The work function and surface energy of films with (010) faces

For 9 films with (010) faces, the following table gives the work function and surface energy. All values were calculated with PBE, using SIESTA.

| crystal | crystal structure | film | work function (eV) | surface energy (J/m²) |
|---|---|---|---|---|
| Fe3CoNiPt(010) | Amm2 | 5.6 Å | 4.4 | 2.561 |
| AgW4(010) | Fmmm | 4.5 Å | 4.2 | 2.514 |
| ZrHfH4(010) | C2/m | 5.3 Å | 2.1 | 1.904 |
| Pt2SiGe(010) | Pmc2_1 | 6.1 Å | 4.7 | 1.680 |
| TaWO4(010) | Cmmm | 3.5 Å | 5.0 | 1.401 |
| Ta3WO8(010) | Cmmm | 3.5 Å | 4.9 | 1.294 |
| InS(010) | Pnnm | 21.4 Å | 4.3 | 0.762 |
| TiVO4(010) | Pmn2_1 | 11.1 Å | 4.9 | 0.442 |
| AuPtSn8(010) | C222 | 17.6 Å | 3.9 | 0.417 |

No crystal in the table exceeds TaWO4(010) in work function, which reaches 5.0 eV there, and none falls below ZrHfH4(010), at 2.1 eV. In this table, work function and surface energy show no clear relation to each other. Averaged over the 3 crystals that contain oxygen, the work function is 4.9 eV. Over the remaining crystals it is 3.9 eV.